Calculated defect formation energy and maximum gap near the Fermi level of sulfur vacancies

This table holds calculated values for 13 sulfur vacancies. It gives their defect formation energy and maximum gap near the Fermi level. PBEsol in Quantum ESPRESSO 7.5 was used.

```
crystal     crystal structure                                                                  defect  defect formation energy (eV)  max. gap near the Fermi level (eV)
As2S3                       –                        S vacancy (site 1 of 6), sheet, cell of 19 atoms                          0.54                                1.99
Sb2S3                       –                        S vacancy (3-fold site), sheet, cell of 29 atoms                          1.01                                0.86
Al2S3                    R-3c                                             S vacancy, cell of 29 atoms                          2.00                                1.57
ZnCu2GeS4               I-42m                                             S vacancy, cell of 31 atoms                          2.16                                0.48
ZnS                      Imm2   S vacancy, +0.75% biaxial strain in the (110) plane, cell of 31 atoms                          2.16                                2.17
Cd2TeS                   P3m1  S vacancy, −0.75% biaxial strain in the (0001) plane, cell of 35 atoms                          2.71                                0.46
Cd2SeS                  P-4m2                                             S vacancy, cell of 31 atoms                          2.75                                1.43
Mo3Te2S4                    –                        S vacancy (site 1 of 4), sheet, cell of 26 atoms                          2.82                                0.88
Zn3Cd2S5                  R3m                               S vacancy (site 2 of 5), cell of 29 atoms                          3.25                                1.33
Zn6Te2SeS3               Pmm2                               S vacancy (site 1 of 3), cell of 23 atoms                          3.26                                1.19
WSeS                        –                                      S vacancy, sheet, cell of 35 atoms                          3.27                                1.33
MgS                  wurtzite   S vacancy, +1.6% biaxial strain in the (0001) plane, cell of 35 atoms                          4.23                                2.00
MgZn2BeS4                 R3m                     S vacancy (next to 3 Be and 1 Mg), cell of 31 atoms                          4.62                                0.89
```

The maximum gap near the Fermi level is largest for the S vacancy in ZnS (2.17 eV) and smallest for the S vacancy in Cd2TeS (0.46 eV). Knowing the maximum gap near the Fermi level does not help to predict the defect formation energy in this set. Split the table into the 3 crystals that contain tellurium and the rest. The mean maximum gap near the Fermi level is 0.84 eV for the first group and 1.41 eV for the second.

The defects are neutral. Their energies are for atoms exchanged with the pure elements.